# Maximum zone-centre phonon frequency without LO shift, volume per atom, density and minimum optical phonon frequency for a set of crystals of space group P3m1

Calculated with SevenNet-0 in SevenNet 0.13.0, the maximum zone-centre phonon frequency without LO shift, volume per atom, density and minimum optical phonon frequency of 9 crystals of space group P3m1 are summarized in the following table.

```
crystal     max. phonon at Γ, no LO shift (cm⁻¹)  volume per atom (Å³)  density (g/cm³)  min. optical phonon at Γ (cm⁻¹)
ZrTiGeO6                                   600.7                10.090             5.63                             −104
Al4GaInN6                                  776.5                11.686             4.46                               72
Fe8W3Mo                                    421.1                12.162            12.45                               85
TiNb2Co8W                                  341.4                12.471             9.86                               59
MgCuNF                                     736.8                13.738             3.65                             −125
Si3CO8                                    1325.9                15.408             2.01                             −197
ZrSi5Ge3C3                                 805.3                16.352             4.11                               33
SiGe                                       367.7                21.871             3.82                               77
Zn5PbTe6                                   164.9                31.873             5.64                               14
```

Of all entries, Fe8W3Mo has the highest density (12.45 g/cm³) and Si3CO8 the lowest (2.01 g/cm³). With few exceptions, the maximum zone-centre phonon frequency without LO shift is lower where the density is higher.

Exceptions do occur. ZrTiGeO6 has a higher density than SiGe (5.63 g/cm³ against 3.82 g/cm³), yet its maximum zone-centre phonon frequency without LO shift is higher (600.7 cm⁻¹ against 367.7 cm⁻¹). For the 3 entries that contain silicon, the mean density is 3.31 g/cm³, against 6.95 g/cm³ for the others. As is customary, imaginary phonon frequencies are reported in the table as negative numbers, and any such value signals that the structure is not stable in this form.